# The distance to the site's neighbours and change in volume per atom of point defects in crystals that contain nitrogen from calculation

Below are the distance to the site's neighbours and change in volume per atom of 8 point defects in crystals that contain nitrogen, obtained from PET-OMat-S calculations in UPET 0.3.1.

| crystal | crystal structure | defect | mean distance to neighbours (Å) | change in volume (%) |
|---|---|---|---|---|
| HfTi2CN2 | P3m1 | Zr-doped, cell of 24 atoms | 2.267 | 0.3 |
| Sc2AlN3 | Immm | 16.7% Si, −1.5% biaxial strain in the (001) plane | 2.520 | 13.7 |
| Al3Ga2N5 | R-3m | 25% Mg | 2.188 | 0.7 |
| Zr2HfN3 | Pmmn | Ti-doped, cell of 24 atoms | 2.252 | −1.2 |
| HfN | rock salt | H-doped, cell of 32 atoms | 2.249 | 0.0 |
| MoN | P6_3/mmc | Au-doped, cell of 32 atoms | 2.361 | 1.8 |
| Nb3CN2 | Amm2 | 16.7% V | 2.197 | −3.4 |
| Si3N4 | I-43d | 12.5% C | 1.820 | 2.3 |

Among these crystals, the distance to the site's neighbours is largest for Sc2AlN3 with 16.7% Si (2.520 Å) and smallest for Si3N4 with 12.5% C (1.820 Å). Knowing the change in volume per atom of a crystal in this set says little about its distance to the site's neighbours.